Crystals of space group P6_3mc that contain sulfur: band gap and lattice parameter a

For 12 crystals of space group P6_3mc that contain sulfur, the band gap and lattice parameter a given below were obtained from LDA calculations carried out in CP2K 2026.2.

```
crystal  band gap (eV)  a (Å)
GaS               1.35   3.54
CuS               0.00   3.55
ZrS2              0.63   3.59
SnS2              0.70   3.63
GaInS2            0.89   3.67
ZnS               2.09   3.75
CaHgSO            0.69   3.80
ZnIn2S4           0.20   3.83
MgS               3.08   4.00
MgCd2S3           1.40   4.08
CdS               0.89   4.10
HgS               0.00   4.12
```

Band gap and lattice parameter a do not appear to be related in any clear way here. With 4.12 Å, HgS has the largest lattice parameter a of all entries, whereas the lattice parameter a of GaS, 3.54 Å, is the smallest.